We report here the effective electron mass and minimum direct gap of 13 crystals of space group P3m1, each calculated with WC in FLEUR MaX-R8.1. The crystal structures used here had previously been relaxed with PBEsol.

```
crystal   electron mass (mₑ)  minimum direct gap (eV)
AlBN2                  0.494                     4.99
LaLuO3                 1.129                     4.30
LuYO3                  0.788                     4.29
Al3AsP2                0.317                     2.34
YScInN3                0.466                     1.99
SiSnC2                 0.333                     1.96
YAlInN3                0.432                     1.92
BaHfS3                 0.799                     1.66
ScInN2                 0.201                     1.43
Si3PbC4                0.344                     1.15
Ga2InP3                0.085                     0.90
MgZnHgS3               0.118                     0.79
MgCdHgS3               0.099                     0.67
```

Across the table, minimum direct gap and effective electron mass broadly rise together. One departure from this trend involves Al3AsP2 and BaHfS3: although the minimum direct gap of Al3AsP2 is larger (2.34 eV versus 1.66 eV), its effective electron mass, 0.317 mₑ, is smaller than that of BaHfS3, 0.799 mₑ.